Computed density of states near the Fermi level, net spin moment per atom and degree of spin polarisation near the Fermi level for crystals that contain iron

Using FLEUR MaX-R8.1 at the LDA (VWN) level, we calculated the density of states near the Fermi level, net spin moment per atom and degree of spin polarisation near the Fermi level of 9 crystals that contain iron. The table summarizes the results. All structures had been relaxed with r2SCAN prior to these calculations.

<table>
<tr><th>crystal</th><th>structure</th><th>DOS within 0.2 eV of the Fermi level (states/eV per atom)</th><th>net moment per atom (μB)</th><th>degree of spin polarisation (%)</th></tr>
<tr><td>NbFePb2O6</td><td>P4/mmm</td><td>0.3</td><td>0.368</td><td>44.5</td></tr>
<tr><td>Mn5FeSn2</td><td>Amm2</td><td>1.1</td><td>2.214</td><td>45.7</td></tr>
<tr><td>FeNiPt2</td><td>P4/mmm</td><td>1.0</td><td>1.145</td><td>55.8</td></tr>
<tr><td>ThFe2</td><td>cubic Laves</td><td>1.3</td><td>1.050</td><td>59.9</td></tr>
<tr><td>TaFePb2O6</td><td>P4/mmm</td><td>0.3</td><td>0.371</td><td>47.5</td></tr>
<tr><td>Mn5FeGe2</td><td>Amm2</td><td>1.3</td><td>1.750</td><td>2.1</td></tr>
<tr><td>AlFeCo2</td><td>Heusler</td><td>0.3</td><td>1.214</td><td>30.4</td></tr>
<tr><td>Sr2TaFeO6</td><td>P4/mmm</td><td>0.3</td><td>0.362</td><td>44.5</td></tr>
<tr><td>Ba2NbFeO6</td><td>P4/mmm</td><td>0.3</td><td>0.390</td><td>42.4</td></tr>
</table>

Crystals with a larger net spin moment per atom tend to have a higher density of states near the Fermi level as well. The trend does not hold for AlFeCo2 and ThFe2. Although the net spin moment per atom of AlFeCo2 is larger (1.214 μB versus 1.050 μB), its density of states near the Fermi level, 0.3 states/eV per atom, is lower than that of ThFe2, 1.3 states/eV per atom. Crystals that contain oxygen, 4 in number, average 0.373 μB in net spin moment per atom, while the rest average 1.475 μB. The net spin moment per atom spans from 0.362 μB for Sr2TaFeO6 to 2.214 μB for Mn5FeSn2.